The table lists the calculated defect formation energy, maximum shift of a host atom and outward shift of the neighbours of 7 point defects in crystals that contain carbon. All values were obtained with SevenNet-l3i5 in SevenNet.

```
crystal  crystal structure                                                     defect  defect formation energy (eV)  max. shift of a host atom (Å)  mean outward shift of neighbours (Å)
WSiC2               P6_3mc  Si-on-C antisite (next to 1 Si and 3 W), cell of 32 atoms                          1.12                          0.628                                  0.31
Hf3GaC                Cmcm                        Hf-on-Ga antisite, cell of 30 atoms                          2.23                          0.219                                  0.09
Hf4WC5                R-3m                 Hf vacancy (site 2 of 2), cell of 29 atoms                          7.92                          0.120                                  0.10
ZrSiC2                 R3m                               Si vacancy, cell of 63 atoms                          5.17                          0.613                                  0.51
Ta3AlC2           P6_3/mmc                         C-on-Al antisite, cell of 48 atoms                          4.55                          0.159                                 −0.06
SiC                 P6_3mc                  C vacancy (site 2 of 2), cell of 71 atoms                          2.28                          0.072                                 −0.06
Ti2CN                P-3m1                  N vacancy (site 2 of 2), cell of 47 atoms                          3.17                          0.048                                  0.05
```

The maximum shift of a host atom is largest for the Si-on-C antisite in WSiC2 (0.628 Å) and smallest for the N vacancy in Ti2CN (0.048 Å). In general, a larger outward shift of the neighbours is accompanied by a larger maximum shift of a host atom. An exception to this trend is the N vacancy in Ti2CN: its outward shift of the neighbours is larger than that of the C-on-Al antisite in Ta3AlC2 (0.05 Å vs −0.06 Å), yet its maximum shift of a host atom is smaller (0.048 Å vs 0.159 Å). The mean maximum shift of a host atom amounts to 0.438 Å for the 3 crystals that contain silicon and to 0.137 Å for all other crystals in the table.